Calculations with r2SCAN+D4 in the unnamed code yield the band gaps of the 8 crystals that contain copper in the table. The column of mean atomic mass is derived from the formula rather than calculated.

| crystal | structure | band gap (eV) | mean atomic mass (u) |
|---|---|---|---|
| Cu2O | Pn-3m | 0.82 | 47.70 |
| Cu2ZnSnS4 | I-42m | 0.37 | 54.93 |
| CuF2 | P2_1/c | 0.72 | 33.85 |
| CuInS2 | chalcopyrite | 0.39 | 60.62 |
| CuF2 | rutile | 0.00 | 33.85 |
| CuCl2 | C2/m | 0.70 | 44.82 |
| Cu3N | ReO3 type | 0.19 | 51.16 |
| Cu2ZnSnS4 | Pmn2_1 | 0.43 | 54.93 |

The band gap of Cu2O, 0.82 eV, is the largest in the table, and that of CuF2 (rutile), 0.00 eV, is the smallest. Across these crystals, the mean atomic mass gives no clear indication of the band gap.